## Calculated surface energy and mean nearest-neighbour distance of films with (11-20) faces

The surface energy and mean nearest-neighbour distance shown below were computed for 10 films with (11-20) faces using SevenNet-l3i5 in SevenNet.

| crystal | crystal structure | film | surface energy (J/m²) | mean nearest-neighbour distance (Å) |
|---|---|---|---|---|
| HfTiCN(11-20) | R3m | 9.4 Å | 2.8 | 2.0815 |
| CdO(11-20) | wurtzite | 9.1 Å | 0.7 | 2.1786 |
| HgCdTe2(11-20) | P3m1 | 4.6 Å | 0.1 | 2.7737 |
| Al2O3(11-20) | R-3 | 4.8 Å | 1.3 | 1.7533 |
| Ti2S2O(11-20) | P-6m2 | 5.0 Å | 1.0 | 2.1532 |
| MnCdTe2(11-20) | R3m | 6.9 Å | 0.2 | 2.7294 |
| MgCdS2(11-20) | P3m1 | 10.2 Å | 0.4 | 2.4563 |
| Ca2BrN(11-20) | R-3m | 3.7 Å | 0.5 | 2.4019 |
| PdTeSe(11-20) | P3m1 | 9.9 Å | 0.4 | 2.5309 |
| Fe(11-20) | hcp | 6.1 Å | 2.3 | 2.2978 |

Among these crystals, HfTiCN(11-20) has the highest surface energy, at 2.8 J/m², while HgCdTe2(11-20) has the lowest, at 0.1 J/m². Crystals with a larger mean nearest-neighbour distance tend to have a lower surface energy.

An example of an exception is provided by Fe(11-20) and Ti2S2O(11-20). The mean nearest-neighbour distance is larger for Fe(11-20) (2.2978 Å) than for Ti2S2O(11-20) (2.1532 Å), but the surface energy is higher for Fe(11-20), at 2.3 J/m² against 1.0 J/m². The 3 crystals that contain tellurium have a mean surface energy of 0.2 J/m², compared with 1.3 J/m² for the rest.